Table of ionisation energy and band gap for films that contain tellurium

Calculated values of ionisation energy and band gap are given below for 19 films that contain tellurium. All calculations were performed with PBE in GPAW 26.7.0. Structural relaxation had been carried out separately, with PBEsol, prior to these calculations.

| crystal | crystal structure | film | ionisation energy (eV) | band gap (eV) |
|---|---|---|---|---|
| InTe(101) | I4/mcm | 8.1 Å | 4.22 | 0.225 |
| MnHgTe2(11-20) | R3m | 4.5 Å | 4.36 | 0.277 |
| Bi3SbTe4Se2(010) | Cm | 8.6 Å | 4.42 | 0.409 |
| Cd4TeSe3(10-10) | – | 15 Å, Te at the surface | 5.08 | 0.653 |
| Ge2SnTe2Se(11-20) | P3m1 | 8.4 Å | 4.53 | 0.693 |
| Sn2TeS(010) | Cm | 8.5 Å | 4.50 | 0.695 |
| In2TeC(11-20) | R3m | 7.9 Å | 4.67 | 0.701 |
| Cd3TeSe2(10-10) | – | 11 Å, Te at the surface | 5.03 | 0.839 |
| PbTe(110) | rock salt | 9.1 Å | 4.51 | 0.918 |
| Sb4Te5Se(010) | C2/m | 4.2 Å | 4.53 | 1.170 |
| NaInTe2(101) | I4/mcm | 5.4 Å | 4.27 | 1.248 |
| Cd4HgTe5(100) | Imm2 | 9.2 Å | 5.14 | 1.334 |
| Hg3Te2Se(11-20) | P3m1 | 4.5 Å | 4.95 | 1.423 |
| RbAuTe(001) | Pmma | 21.6 Å | 3.52 | 1.484 |
| Mg2HgTe2Se(100) | Imm2 | 6.7 Å | 5.38 | 1.637 |
| CdHgTeSe(11-20) | P3m1 | 4.5 Å | 5.36 | 1.965 |
| CdTe(10-10) | wurtzite | 4.0 Å | 5.22 | 1.981 |
| Zn2Cd2TeS3(11-20) | – | 8 Å, Te at the surface | 5.81 | 2.212 |
| ZnTe(110) | zinc blende | 4.3 Å | 5.26 | 2.489 |

Crystals with a larger band gap mostly have a higher ionisation energy as well. One exception is given by RbAuTe(001) and Cd4TeSe3(10-10), with values of band gap of 1.484 eV and 0.653 eV and values of ionisation energy of 3.52 eV and 5.08 eV. Here the crystal with the larger band gap, RbAuTe(001), has the lower ionisation energy.

The ionisation energy is highest for Zn2Cd2TeS3(11-20) and lowest for RbAuTe(001), with values of 5.81 eV and 3.52 eV respectively. The 6 crystals that contain cadmium have a mean ionisation energy of 5.27 eV, against 4.55 eV for the remaining crystals.